Distance to the site's neighbours and change in volume per atom in a set of point defects in crystals that contain tin

The distance to the site's neighbours and change in volume per atom shown here for 19 point defects in crystals that contain tin were obtained by calculation, with PBEsol as the method and VASP as the program.

```
crystal      crystal structure                      defect  mean distance to neighbours (Å)  change in volume (%)
TiSn3S8                   R-3m                     12.5% I                             3.02                   7.3
CdSnP2                     R3m                    12.5% Te                             2.78                   5.1
Si8Ge3Sn                  P3m1  Sb-doped, cell of 36 atoms                             2.63                   1.9
Sn3N4                     P31c   O-doped, cell of 28 atoms                             2.09                   1.4
Sn                    I4_1/amd                    6.25% Pb                             3.15                   1.3
Cd2SnO4                   Pbam  Sb-doped, cell of 28 atoms                             2.05                   1.1
Si2GeSnO8                   Pm                     6.25% N                             1.85                   0.9
Ca2SnP2Cl2                  Pm                    12.5% Si                             2.44                   0.9
SiGe4Sn                   P3m1  Sb-doped, cell of 24 atoms                             2.64                   0.7
CdSnSb2                    R3m  In-doped, cell of 28 atoms                             2.81                   0.6
Si4Ge3Sn2C3               Pmm2  Al-doped, cell of 24 atoms                             2.39                   0.4
Si11Sn                      Cm                    4.55% Ga                             2.39                   0.3
SiGeSn2                   P3m1                    12.5% Ga                             2.54                   0.3
TiFe2Sn                Heusler  In-doped, cell of 32 atoms                             2.60                   0.1
MgCdSn2P4                  I-4  Ag-doped, cell of 32 atoms                             2.46                  -0.8
Ge7Sn                     P3m1  Al-doped, cell of 32 atoms                             2.45                  -1.7
PbSnS2                  P4/mmm  Ga-doped, cell of 32 atoms                             2.83                  -2.1
PtSnS                    P2_13   N-doped, cell of 24 atoms                             2.30                  -2.4
Si7Sn9                      Cm                    11.1% Ga                             2.47                  -2.9
```

No crystal in the table exceeds TiSn3S8 with 12.5% I in change in volume per atom, which reaches 7.3 % there, and none falls below Si7Sn9 with 11.1% Ga, at -2.9 %. In this set, the distance to the site's neighbours does not follow the change in volume per atom in any recognisable way.